### Crystals of two elements: density of states near the Fermi level and Fermi velocity

For 11 crystals of two elements we have calculated the density of states near the Fermi level and Fermi velocity with PBE+SOC, using GPAW 26.7.0, and the results are collected in the following table. The geometry of each crystal comes from an earlier relaxation with PBE, which is a different method from the one used here. One column stands apart: the mean atomic mass is fixed by the formula and is not a result of the calculations.

| crystal | DOS within 0.2 eV of the Fermi level (states/eV per atom) | mean Fermi velocity (×10⁵ m/s) | mean atomic mass (u) |
|---|---|---|---|
| ZrIr3 (Cu3Au type) | 0.7 | 4.7 | 167 |
| RhW (P4/mmm) | 0.5 | 7.0 | 143 |
| RuW (P4/mmm) | 1.0 | 5.7 | 142 |
| WMo (CsCl type) | 0.5 | 5.9 | 140 |
| TiRe (Cmmm) | 1.0 | 4.3 | 117 |
| TiTa (Cmmm) | 1.7 | 3.3 | 114 |
| LaSe (rock salt) | 0.6 | 6.4 | 109 |
| MoSb (WC type) | 0.5 | 4.9 | 109 |
| WN (WC type) | 0.6 | 6.4 | 99 |
| CuSn (NiAs type) | 0.3 | 10.8 | 91 |
| NiRu (R-3m) | 1.4 | 3.5 | 80 |

Of all the crystals in the table, CuSn has the highest Fermi velocity, 10.8 ×10⁵ m/s, and TiTa the lowest, 3.3 ×10⁵ m/s. A higher density of states near the Fermi level mostly goes together with a lower Fermi velocity in this table, although some crystals depart from this. The tendency does not hold for LaSe and MoSb. Here the crystal with the higher density of states near the Fermi level, LaSe (0.6 states/eV per atom against 0.5 states/eV per atom), has the higher Fermi velocity: 6.4 ×10⁵ m/s against 4.9 ×10⁵ m/s.